# Crystals that contain tellurium: mean nearest-neighbour distance and maximum zone-centre phonon frequency without LO shift

Listed are 14 crystals that contain tellurium with their mean nearest-neighbour distance and maximum zone-centre phonon frequency without LO shift, all computed at the PBEsol level in SIESTA.

| crystal | mean nearest-neighbour distance (Å) | max. phonon at Γ, no LO shift (cm⁻¹) |
|---|---|---|
| PbTe (P6_3/mmc) | 3.15 | 113 |
| Mn2TeSe (P3m1) | 2.59 | 229 |
| Cd2TeSe (P3m1) | 2.69 | 183 |
| CdSnTeSe (Pmm2) | 2.84 | 137 |
| Zn3CdTeS3 (P3m1) | 2.40 | 341 |
| Hg3Te2Se (P3m1) | 2.71 | 181 |
| CdAu2SiTe4 (I-42m) | 2.64 | 334 |
| Ca3Te2Se (P-6m2) | 3.07 | 259 |
| Zn2TeS (R3m) | 2.42 | 309 |
| CdHg3TeS3 (P3m1) | 2.58 | 286 |
| KNaGa2Te4 (I422) | 2.87 | 229 |
| PdTe2 (Pa-3) | 2.74 | 178 |
| Cd2TeSe (P-4m2) | 2.70 | 176 |
| In3CuTe2S3 (P-62m) | 2.44 | 371 |

Where the maximum zone-centre phonon frequency without LO shift is higher, the mean nearest-neighbour distance is mostly smaller. Against this, Ca3Te2Se has a higher maximum zone-centre phonon frequency without LO shift than Cd2TeSe (P-4m2) (259 cm⁻¹ against 176 cm⁻¹) but a larger mean nearest-neighbour distance (3.07 Å against 2.70 Å). Likewise, the maximum zone-centre phonon frequency without LO shift of KNaGa2Te4 is higher than that of Hg3Te2Se (229 cm⁻¹ against 181 cm⁻¹), while its mean nearest-neighbour distance is larger (2.87 Å against 2.71 Å). PbTe has the largest mean nearest-neighbour distance in the table (3.15 Å), Zn3CdTeS3 the smallest mean nearest-neighbour distance (2.40 Å).